**Calculated maximum zone-centre phonon frequency without LO shift, formation energy and shear modulus of crystals that contain cadmium**

For 8 crystals that contain cadmium, the maximum zone-centre phonon frequency without LO shift, formation energy and shear modulus listed here come from calculations with PBEsol+D3, carried out in SIESTA 5.4.2.

| crystal | max. phonon at Γ, no LO shift (cm⁻¹) | formation energy (eV/atom) | shear modulus (GPa) |
|---|---|---|---|
| Cd2HgTe2Se (I-4m2) | 188.3 | -0.273 | 12.7 |
| Cd4Te3S (Pmm2) | 278.6 | -0.356 | 12.2 |
| Cd5TeSe2S2 (I-4m2) | 298.3 | -0.519 | 12.9 |
| Cd4TeS3 (P3m1) | 313.9 | -0.588 | 12.9 |
| ZnCd3SeS3 (R3m) | 321.7 | -0.718 | 18.2 |
| CaCdF4 (Pmmn) | 392.9 | -3.210 | 34.8 |
| Li2CdSnS4 (I-42m) | 441.2 | -0.977 | 15.9 |
| CdCu2SiSe2S2 (Fmm2) | 481.6 | -0.447 | 24.1 |

Broadly speaking, a higher maximum zone-centre phonon frequency without LO shift goes hand in hand with a higher shear modulus in this table. The comparison between Cd4Te3S and Cd2HgTe2Se breaks the pattern. The maximum zone-centre phonon frequency without LO shift is 278.6 cm⁻¹ for Cd4Te3S and 188.3 cm⁻¹ for Cd2HgTe2Se, but the shear modulus of Cd4Te3S, 12.2 GPa, is lower than the 12.7 GPa found for Cd2HgTe2Se.